PBEsol calculations in ABINIT supplied the formation energies of the 9 crystals of space group P6_3mc in the following table. The mean atomic mass is not a calculated result. It follows directly from the chemical formula.

```
crystal,mean atomic mass (u),formation energy (eV/atom)
MgZn2O3,33.84,-1.872
Zn2SeS,60.45,-0.732
TiAlWC,67.67,-0.525
WN,98.92,-0.422
KSnAs,77.58,-0.392
KSnP,62.93,-0.372
KSnSb,93.19,-0.333
SiC,20.05,-0.275
SiSn,73.40,0.150
```

- Between formation energy and mean atomic mass the table reveals no consistent trend.
- The formation energy ranges from -1.872 eV/atom for MgZn2O3 to 0.150 eV/atom for SiSn.
- A mean formation energy of -0.237 eV/atom is found for the 4 crystals that contain tin, and of -0.765 eV/atom for the rest.